The table lists change in volume per atom and distance to the site's neighbours for 14 point defects in crystals that contain silicon. All values are calculated with r2SCAN in VASP.

| crystal | crystal structure | defect | change in volume (%) | mean distance to neighbours (Å) |
|---|---|---|---|---|
| Si4GeSn | P3m1 | Mg-doped, cell of 36 atoms | -0.49 | 2.54 |
| SiGe | zinc blende | Mn-doped, cell of 32 atoms | 0.72 | 2.47 |
| TiSi | Cmmm | 25% Hf | 6.23 | 2.82 |
| SiC | P6_3mc | 12.5% Ga | 2.38 | 2.00 |
| Si7Ge | R3m | Sb-doped, cell of 32 atoms | 1.16 | 2.56 |
| Si3Ge5C2 | Cm | 20% Sb | 5.20 | 2.63 |
| TiNbPd2Si2 | Pmn2_1 | 12.5% As | 0.77 | 2.62 |
| ZrSiC2 | P6_3mc | 6.25% N | -0.51 | 2.02 |
| Si4Ge5Sn3 | P3m1 | 16.7% Al | -1.77 | 2.50 |
| SiSn | Pmma | 25% Sb | 8.05 | 2.80 |
| HfTiSi4 | Amm2 | 25% Ga | 2.11 | 2.68 |
| Si7Ge2C3 | Cm | Bi-doped, cell of 36 atoms | 2.27 | 2.57 |
| Si5SnC6 | P3m1 | 4.17% N | -0.44 | 1.95 |
| Ru4SiGe3 | R3 | Bi-doped, cell of 32 atoms | 3.23 | 2.63 |

Where distance to the site's neighbours is larger, change in volume per atom is mostly larger as well. Mg-doped Si4GeSn and SiC with 12.5% Ga go against this. Mg-doped Si4GeSn has the larger distance to the site's neighbours (2.54 Å against 2.00 Å) but a smaller change in volume per atom (-0.49 % against 2.38 %). Of all entries, SiSn with 25% Sb has the largest change in volume per atom and Si4Ge5Sn3 with 16.7% Al the smallest change in volume per atom, with 8.05 % and -1.77 %.